Calculated effective hole mass, density, effective electron mass and minimum direct gap of crystals that contain oxygen

All effective hole mass, density, effective electron mass and minimum direct gap values for the 8 crystals that contain oxygen below were calculated in SIESTA at the revPBE+D3(BJ) level.

| crystal | structure | hole mass (mₑ) | density (g/cm³) | electron mass (mₑ) | minimum direct gap (eV) |
|---|---|---|---|---|---|
| Li2PNO2 | Cmc2_1 | 4.79 | 2.7 | 0.57 | 6.1 |
| MgSnO2 | P2_1/m | 1.05 | 4.6 | 0.62 | 2.2 |
| ZnPb3O4 | P4mm | 2.39 | 8.6 | 0.38 | 1.7 |
| SnO2 | rutile | 1.50 | 6.5 | 0.14 | 0.3 |
| Cs2O | R-3m | 2.46 | 4.6 | 0.36 | 1.7 |
| MgO | rock salt | 0.86 | 3.6 | 0.35 | 4.8 |
| ZnAu2O4 | I4_1/amd | 1.24 | 8.9 | 1.11 | 1.1 |
| Mg2ZnO3 | P-3m1 | 1.09 | 4.7 | 0.31 | 3.4 |

The density and the minimum direct gap tend to move in opposite directions: where the density is higher, the minimum direct gap is mostly smaller. The tendency does not hold for every pair. Mg2ZnO3 has the higher density (4.7 g/cm³ against 4.6 g/cm³ for Cs2O), yet its minimum direct gap of 3.4 eV is larger than that of Cs2O, at 1.7 eV. Of all the crystals in the table, Li2PNO2 shows the largest minimum direct gap (6.1 eV) and SnO2 the smallest (0.3 eV).